The data cover 14 crystals of space group Pmn2_1 that contain phosphorus. Their lattice parameter c and minimum direct gap were computed in VASP at the r2SCAN level. The mean atomic mass is not a result of the calculations. It follows from the formula.

| crystal | mean atomic mass (u) | c (Å) | minimum direct gap (eV) |
|---|---|---|---|
| Cu3PSe4 | 67.2 | 6.38 | 0.360 |
| InBAsP | 57.9 | 5.35 | 0.496 |
| IrGeP | 98.6 | 6.10 | 0.661 |
| Al2PN | 24.7 | 5.53 | 0.687 |
| AlBP2 | 24.9 | 5.73 | 0.890 |
| FePI | 71.2 | 5.90 | 0.900 |
| GaInAsP | 72.6 | 5.78 | 0.943 |
| B2PN | 16.7 | 4.74 | 0.988 |
| RuAsP | 69.0 | 5.27 | 0.993 |
| GaInP2 | 61.6 | 5.67 | 1.459 |
| Ga2AsP | 61.3 | 5.55 | 1.565 |
| Ag3PS4 | 60.4 | 6.46 | 1.592 |
| GaBPN | 31.4 | 5.29 | 1.906 |
| AlInP2 | 50.9 | 6.57 | 1.922 |

The largest value of the minimum direct gap is 1.922 eV, for AlInP2. The smallest is 0.360 eV, for Cu3PSe4. The minimum direct gap and the mean atomic mass show no clear relation in this table. AlBP2 and FePI have nearly the same minimum direct gap, at 0.890 eV and 0.900 eV. Their values of the mean atomic mass differ clearly, at 24.9 u and 71.2 u.